### Films that contain indium: electron affinity and minimum direct gap

Listed below are electron affinity and minimum direct gap of 10 films that contain indium. Every value was calculated with PBE using Quantum ESPRESSO 7.5.

```
crystal            crystal structure                    film  electron affinity (eV)  minimum direct gap (eV)
Ga2In3As2P3(100)                Imm2                   8.3 Å                   3.979                     1.04
Al2In3As4P(11-20)                R3m                   8.4 Å                   3.956                     1.17
GaIn2As2P(100)                 I-4m2                   8.4 Å                   4.057                     0.90
AgInTe2(11-20)                   R3m                   7.0 Å                   4.482                     0.57
In5Sb3As2(100)                 I-4m2                   9.2 Å                   4.053                     0.57
In4AsP2N(11-20)                  R3m                   4.1 Å                   3.846                     1.50
Ga3In2P5(100)                   Imm2                   4.0 Å                   3.700                     1.87
LiInO2(001)                 I4_1/amd                   9.5 Å                   4.152                     1.62
In2BAs3(11-20)                  P3m1                   6.1 Å                   4.252                     0.47
GaInAsN(11-20)                     –  7 Å, As at the surface                   4.380                     0.46
```

- Crystals with a larger minimum direct gap mostly have a smaller electron affinity, though not without exceptions.
- Compare LiInO2(001) with Ga2In3As2P3(100): LiInO2(001) has the larger minimum direct gap, 1.62 eV against 1.04 eV, and still its electron affinity (4.152 eV) is larger than that of Ga2In3As2P3(100) (3.979 eV).
- Taking the 5 crystals that contain phosphorus as one group, their mean minimum direct gap is 1.30 eV, against 0.74 eV for the rest.